## Calculated mean nearest-neighbour distance and transverse speed of sound of crystals with the zinc-blende structure

This step of the workflow collects the mean nearest-neighbour distance and transverse speed of sound of 8 crystals with the zinc-blende structure, each calculated with AM05 using VASP.

| crystal | mean nearest-neighbour distance (Å) | transverse speed of sound (km/s) |
|---|---|---|
| CuSe | 2.3447 | 1.3 |
| AlN | 1.8954 | 6.1 |
| GaN | 1.9462 | 4.2 |
| InN | 2.1613 | 2.8 |
| CdSe | 2.6468 | 1.7 |
| BSb | 2.2657 | 3.8 |
| GeSn | 2.6588 | 2.4 |
| GaSb | 2.6529 | 2.4 |

As a general tendency, the mean nearest-neighbour distance and the transverse speed of sound move in opposite directions: crystals whose mean nearest-neighbour distance is larger usually have a lower transverse speed of sound. One exception is GeSn compared with CuSe: its mean nearest-neighbour distance is larger, 2.6588 Å against 2.3447 Å, but its transverse speed of sound of 2.4 km/s is higher than the 1.3 km/s of CuSe. The two ends of the transverse speed of sound column are AlN, whose value of 6.1 km/s is the highest, and CuSe, whose value of 1.3 km/s is the lowest.